Crystals of space group R-3: density and volume per atom

Below are the density and volume per atom of 12 crystals of space group R-3. They were calculated, not measured. The method was PET-OMat-S, and the program was UPET. The column of mean atomic mass was not calculated. It is derived from each formula.

| crystal | mean atomic mass (u) | density (g/cm³) | volume per atom (Å³) |
|---|---|---|---|
| CoCu5Sn6 | 90.74 | 8.0 | 18.88 |
| InMo6Se8 | 88.15 | 6.8 | 21.44 |
| AgBiO3 | 72.97 | 7.9 | 15.43 |
| Ba2LaTaO6 | 69.05 | 6.9 | 16.57 |
| La2WO6 | 61.96 | 5.0 | 20.78 |
| TaNb6N7 | 59.75 | 9.0 | 11.06 |
| MnSnO3 | 44.33 | 5.8 | 12.60 |
| MnCoO3 | 32.37 | 5.3 | 10.12 |
| Na2PdO6 | 27.60 | 3.9 | 11.90 |
| AlCoO3 | 26.78 | 5.1 | 8.74 |
| LiAsF6 | 24.48 | 3.2 | 12.65 |
| CrNiC2O6 | 23.07 | 3.9 | 9.86 |

The mean atomic mass and the volume per atom tend to rise together. This holds for most, though not necessarily all, entries. Compare TaNb6N7 with LiAsF6. TaNb6N7 has the higher mean atomic mass of the two, 59.75 u against 24.48 u. Its volume per atom is still smaller, 11.06 Å³ against 12.65 Å³. This pair is an exception. The largest volume per atom in the table belongs to InMo6Se8, with 21.44 Å³. The smallest belongs to AlCoO3, with 8.74 Å³.